### Films with (110) faces that contain boron and their mean nearest-neighbour distance and work function

The table contains 7 films with (110) faces that contain boron. For each crystal it shows the mean nearest-neighbour distance and work function, calculated with PBEsol in VASP.

| crystal | crystal structure | film | mean nearest-neighbour distance (Å) | work function (eV) |
|---|---|---|---|---|
| HfTaB2(110) | P4/mmm | 7.0 Å | 2.30 | 5.04 |
| BeAlB(110) | – | 9 Å, Al at the surface | 2.10 | 4.63 |
| B4As3N(110) | – | 14 Å, N at the surface | 1.89 | 4.74 |
| B4As3P(110) | – | 14 Å, P at the surface | 2.02 | 5.11 |
| SrB6(110) | Pm-3m | 11.8 Å | 1.87 | 4.95 |
| MoB(110) | I4_1/amd | 5.5 Å | 2.04 | 4.82 |
| B4SbAs3(110) | – | 14 Å, Sb at the surface | 2.06 | 4.44 |

Of all crystals in the table, B4As3P(110) has the largest work function and B4SbAs3(110) the smallest. For these crystals, the work function and the mean nearest-neighbour distance are not related in any obvious way.